### Density, volume per atom and formation energy for a set of crystals that contain gallium

We used the unnamed code with PBEsol to calculate the density, volume per atom and formation energy of 17 crystals that contain gallium. The table shows the values.

```
crystal         structure  density (g/cm³)  volume per atom (Å³)  formation energy (eV/atom)
GaCuC2O6              R-3              4.5                 9.346                       −1.32
YAl2GaO6              R32              5.3                 9.691                       −2.84
ScGaN2O8              P-4              3.1                12.086                       −1.01
GaW4Se8             F-43m              9.2                19.917                       −0.46
GaCdCuS3               Cm              4.7                20.230                       −0.59
Ga4SiSn3            I-42m              6.5                21.124                        0.08
BaZn3Ga              I4mm              6.3                21.140                       −0.26
Ca3GaO              Pm-3m              3.2                21.272                       −1.42
AlGa2In3As2P4          Cm              4.6                23.506                       −0.29
GaInAs2            Pmc2_1              5.5                25.300                       −0.24
Ga8In2Sb5As5           Cm              5.5                26.706                       −0.17
Ga6Sb5P                Cm              5.4                26.968                       −0.13
CaMgGaAgSe4           I-4              4.3                27.057                       −0.92
Ga2InSb2P            P3m1              5.3                27.606                       −0.07
YGa6                Pm-3m              4.2                28.543                        0.48
AlGa6In5Sb9As3         Cm              5.5                29.493                       −0.13
AlGa2InSb4           Pmm2              5.3                30.125                       −0.10
```

The volume per atom is largest for AlGa2InSb4 and smallest for GaCuC2O6. The formation energy and the volume per atom tend to rise together.

Ga4SiSn3 and CaMgGaAgSe4 go against this tendency. The formation energy of Ga4SiSn3 is higher (0.08 eV/atom against −0.92 eV/atom), yet its volume per atom is smaller (21.124 Å³ against 27.057 Å³). GaW4Se8 and Ca3GaO likewise depart from the trend. Of the two, GaW4Se8 has the higher formation energy (−0.46 eV/atom and −1.42 eV/atom). The volume per atom of GaW4Se8 (19.917 Å³) is nonetheless smaller than that of Ca3GaO (21.272 Å³). The 4 crystals that contain oxygen have a mean volume per atom of 13.099 Å³. The others have a mean of 25.209 Å³.